## The band gap, effective electron mass, effective hole mass and volume per atom of crystals of space group R3

For 7 crystals of space group R3, the band gap, effective electron mass, effective hole mass and volume per atom were calculated with PBEsol in Quantum ESPRESSO 7.5. The values are collected in the following table.

```
crystal     band gap (eV)  electron mass (mₑ)  hole mass (mₑ)  volume per atom (Å³)
NaNb2HO6              2.9                1.14            2.60                11.828
LiTa2CuO6             1.2                0.83            3.25                10.700
Hf2ZnGeO6             2.3                0.70            1.95                12.115
HfZnGeSnO6            1.9                0.60            2.50                12.085
ScAlGa2S6             1.4                0.52            0.88                18.396
NaTa2AgO6             2.0                0.46            2.00                11.931
MgCdGe2O6             2.5                0.26            2.13                10.546
```

With 18.396 Å³, the volume per atom of ScAlGa2S6 is the largest in the table. That of MgCdGe2O6, 10.546 Å³, is the smallest. The volume per atom and the effective hole mass tend to move in opposite directions: where the volume per atom is larger, the effective hole mass is mostly smaller. The comparison of NaNb2HO6 with MgCdGe2O6 departs from the trend: the volume per atom is 11.828 Å³ for NaNb2HO6 and 10.546 Å³ for MgCdGe2O6, but the effective hole mass is 2.60 mₑ and 2.13 mₑ, so NaNb2HO6 has the larger value.

As is usual for PBEsol, the calculated band gaps tend to be smaller than measured values.